Computed lattice parameter a and shear modulus for crystals of space group Immm that contain selenium

Calculations with PBEsol in VASP 6.6.1 gave the lattice parameter a and shear modulus listed here for 7 crystals of space group Immm that contain selenium.

| crystal | a (Å) | shear modulus (GPa) |
|---|---|---|
| Rb6Te2Se | 5.853 | 6.0 |
| Rb6TeSe2 | 5.740 | 6.5 |
| Pb3SeS2 | 4.218 | 31.6 |
| Sr2PdSe3 | 4.138 | 22.7 |
| Mg3Te2Se | 4.062 | 35.7 |
| Mg2SnSe3 | 3.963 | 33.1 |
| Mg5Se4S | 3.812 | 46.2 |

- Where the lattice parameter a was larger, the shear modulus was usually lower.
- One exception was Pb3SeS2: its lattice parameter a was larger than that of Sr2PdSe3 (4.218 Å against 4.138 Å), yet its shear modulus was higher (31.6 GPa against 22.7 GPa).
- At the top of the range in shear modulus stood Mg5Se4S with 46.2 GPa, and at the bottom Rb6Te2Se with 6.0 GPa.